Crystals of space group Pmn2_1 and their transverse speed of sound, shear modulus and density

The table lists the transverse speed of sound, shear modulus and density of 12 crystals of space group Pmn2_1. All values were calculated with PET-MAD-S 1.6 in UPET.

```
crystal     transverse speed of sound (km/s)  shear modulus (GPa)  density (g/cm³)
Mg2GaAgSe4                              2.00                 17.5            4.383
CuInS2                                  2.16                 22.1            4.729
CsPbIBr2                                1.11                  6.3            5.048
ZrTiSn2                                 2.60                 48.5            7.176
AgBiF4                                  1.54                 18.1            7.642
MoTeSe                                  3.00                 69.2            7.703
TaNbO4                                  3.28                 85.2            7.941
CuAg2Sn                                 1.54                 22.7            9.575
TiPtGe2                                 2.35                 53.3            9.641
ZrPtGe2                                 1.83                 33.2            9.959
CuAgPdSn                                1.54                 24.1           10.155
OsTeSe                                  2.94                 90.1           10.450
```

The shear modulus and the transverse speed of sound tend to rise together. A higher shear modulus usually comes with a higher transverse speed of sound. An exception: CuAg2Sn has a higher shear modulus than Mg2GaAgSe4 (22.7 GPa against 17.5 GPa). Its transverse speed of sound is lower all the same (1.54 km/s against 2.00 km/s). Of all entries, OsTeSe has the highest shear modulus: 90.1 GPa. At the other end is CsPbIBr2, with 6.3 GPa. Split the table. The 4 crystals that contain silver average 20.6 GPa in shear modulus. The others average 51.0 GPa.